Below are 9 films with (110) faces that contain oxygen with their mean nearest-neighbour distance and band gap. All values were calculated in Quantum ESPRESSO 7.5 at the PBEsol level.

```
crystal         crystal structure                    film  mean nearest-neighbour distance (Å)  band gap (eV)
Li2SiO3(110)               Cmc2_1                  14.0 Å                                 1.71           4.37
In2Si2O7(110)                C2/m                  10.4 Å                                 1.72           2.33
Zn2GeO4(110)                I-42d                   5.0 Å                                 1.80           2.46
ScTaO4(110)                I4_1md                   4.8 Å                                 1.90           4.34
Ti3Se2O4(110)                   –  8 Å, Se at the surface                                 1.99           0.00
LiInO2(110)              I4_1/amd                   4.6 Å                                 2.01           1.14
SnO2(110)                  rutile                  10.1 Å                                 2.03           0.79
Ba2LiOsO6(110)              Fm-3m                  11.4 Å                                 2.06           0.00
RbAuO(110)                 I4/mmm                  20.9 Å                                 2.28           1.44
```

On the whole, crystals with a larger mean nearest-neighbour distance have a smaller band gap, though not without exception. RbAuO(110) goes against this: its mean nearest-neighbour distance is larger than that of Ti3Se2O4(110) (2.28 Å against 1.99 Å), yet its band gap of 1.44 eV is larger than the 0.00 eV of Ti3Se2O4(110). ScTaO4(110) and In2Si2O7(110) likewise break the pattern. Although the mean nearest-neighbour distance of ScTaO4(110) is larger (1.90 Å against 1.72 Å), its band gap is larger (4.34 eV against 2.33 eV). RbAuO(110) has the largest mean nearest-neighbour distance, at 2.28 Å. Li2SiO3(110) has the smallest, at 1.71 Å.